## Calculated bulk modulus and formation energy for crystals that contain antimony

Below are calculated values of the bulk modulus and formation energy for 13 crystals that contain antimony. The method throughout was PBEsol, run in Quantum ESPRESSO. The mean atomic mass is not a calculated result. It follows directly from the formula.

| crystal | mean atomic mass (u) | bulk modulus (GPa) | formation energy (eV/atom) |
|---|---|---|---|
| B6Sb (R-3m) | 26.66 | 166 | 0.025 |
| AlB2SbP2 (P3m1) | 38.72 | 106 | 0.008 |
| B2SbAs (P-4m2) | 54.58 | 120 | 0.230 |
| PbSbAsO6 (P312) | 55.54 | 110 | -1.363 |
| Al4Sb2AsP (P-42m) | 57.17 | 65 | -0.266 |
| GaBSbAs (R3m) | 69.30 | 83 | 0.075 |
| Ga4SbAs2P (R3m) | 72.68 | 66 | -0.245 |
| Nb4Fe4SbAs3 (P-43m) | 78.46 | 200 | -0.503 |
| AlGa3Sb2As2 (P-4m2) | 78.69 | 58 | -0.188 |
| Ga3Sb2P (Imm2) | 80.61 | 61 | -0.182 |
| In4SbP3 (P-43m) | 84.25 | 59 | -0.136 |
| In3SbAsP (P3m1) | 95.35 | 52 | -0.123 |
| In4SbAs3 (P-43m) | 100.73 | 52 | -0.149 |

Nb4Fe4SbAs3 and AlGa3Sb2As2 have almost the same mean atomic mass (78.46 u and 78.69 u), yet their values of bulk modulus differ clearly: 200 GPa against 58 GPa. Where the mean atomic mass is higher, the bulk modulus is mostly lower, though not in every case. It does not hold for Nb4Fe4SbAs3 against AlB2SbP2: mean atomic mass 78.46 u against 38.72 u, but bulk modulus 200 GPa against 106 GPa, so the bulk modulus of Nb4Fe4SbAs3 is higher. Splitting the table, the 3 crystals that contain indium average 54 GPa in bulk modulus, and the rest average 104 GPa.